## Computed elastic constant C13 and mean nearest-neighbour distance across crystals that contain niobium

This table covers 10 crystals that contain niobium. It shows elastic constant C13 and mean nearest-neighbour distance. Each value is a SevenNet-l3i5+D3(BJ) result from SevenNet.

```
crystal       structure  C13 (GPa)  mean nearest-neighbour distance (Å)
KLiTaNbO6            R3      22.46                                 2.01
LiTaNbAgO6           R3      38.25                                 1.99
KNbS3               R3m      46.16                                 2.52
NaNbO3              R3c      68.03                                 2.01
Ba5Ta2Nb2O15      P-3m1      71.42                                 2.11
LaYNb2O8            I-4      74.49                                 1.98
LaLuNb2O8           I-4      80.15                                 1.98
KLiNbSbO6            R3      81.85                                 2.06
LaScTaNbO8          I-4      86.05                                 1.97
Sr2NbAlO6        P4/mmm     102.01                                 2.09
```

Mean nearest-neighbour distance spans from 1.97 Å for LaScTaNbO8 to 2.52 Å for KNbS3. So KNbS3 has the largest mean nearest-neighbour distance and LaScTaNbO8 the smallest mean nearest-neighbour distance. Compare mean nearest-neighbour distance with elastic constant C13. No clear pattern emerges in this table. A similar mean nearest-neighbour distance does not mean a similar elastic constant C13. LiTaNbAgO6 and LaLuNb2O8 show this: 1.99 Å and 1.98 Å, but 38.25 GPa and 80.15 GPa.